This entry collects the volume per atom and maximum atomic spin moment of 12 crystals of space group Amm2 that contain molybdenum. All values come from PBE calculations run in VASP.

| crystal | volume per atom (Å³) | max. spin moment of an atom (μB) |
|---|---|---|
| V3Mo3C4 | 10.23 | 0.0 |
| TiCoMo | 14.57 | 0.3 |
| CoCu2Mo | 12.62 | 0.6 |
| TaCo5IrMo | 12.38 | 0.7 |
| Cr3Mo3C4 | 9.88 | 0.8 |
| ZrMnMo | 16.46 | 1.3 |
| Li4Fe3MoP4 | 14.11 | 1.4 |
| AlFe4Mo10 | 14.32 | 1.6 |
| Fe4RuMo10 | 14.35 | 1.6 |
| ZrHf2MoO8 | 10.95 | 1.7 |
| VMn3Mo2C4 | 9.32 | 2.0 |
| Hf2MnAl2Mo | 16.77 | 2.5 |

Across these crystals, knowing the maximum atomic spin moment says little about the volume per atom. The maximum atomic spin moment ranges from 0.0 μB for V3Mo3C4 to 2.5 μB for Hf2MnAl2Mo. Taking only the 3 crystals that contain manganese, the maximum atomic spin moment averages 1.9 μB, whereas the others average 1.0 μB.